Change in volume per atom and distance to the site's neighbours for point defects in crystals that contain tellurium

This table holds change in volume per atom and distance to the site's neighbours of 15 point defects in crystals that contain tellurium, all worked out by calculation in VASP with PBE+D3(BJ).

| crystal | crystal structure | defect | change in volume (%) | mean distance to neighbours (Å) |
|---|---|---|---|---|
| PtTeS | P3m1 | 11.1% Sb | 2.92 | 2.630 |
| Mo4TeSeS6 | Pm | Bi-doped, cell of 24 atoms | 2.90 | 2.866 |
| TiPd4Te6Se4 | P3m1 | 16.7% I | 1.66 | 2.838 |
| Sb2As2Te3Se3 | R3m | I-doped, cell of 30 atoms | 1.57 | 3.116 |
| TeSe5 | C2 | I-doped, cell of 24 atoms | 1.50 | 2.843 |
| W4TeS7 | P3m1 | Sc-doped, cell of 36 atoms | 1.46 | 2.517 |
| MoTeS | P-3m1 | Sb-doped, cell of 24 atoms | −0.67 | 2.771 |
| Y2Te5 | Cmcm | Se-doped, cell of 28 atoms | −0.87 | 3.134 |
| WMoTeS3 | P3m1 | P-doped, +3% biaxial strain in the (0001) plane, cell of 24 atoms | −1.26 | 2.457 |
| Sb2Te2Se | R3m | Si-doped, cell of 35 atoms | −1.27 | 2.762 |
| GaInTeSe | R3m | Sb-doped, −2.4% biaxial strain in the (0001) plane, cell of 28 atoms | −1.35 | 2.764 |
| HfPt2Te5Se | P3m1 | P-doped, cell of 36 atoms | −1.35 | 2.449 |
| W4Te5Se3 | Pm | 20% Sb | −1.63 | 2.783 |
| ZrHfTeS3 | P3m1 | Nb-doped, cell of 24 atoms | −2.17 | 2.509 |
| SbTe | P-3m1 | 16.7% As | −3.16 | 2.938 |

The change in volume per atom and the distance to the site's neighbours appear unrelated across this table. The change in volume per atom ranges from −3.16 % for SbTe with 16.7% As to 2.92 % for PtTeS with 11.1% Sb.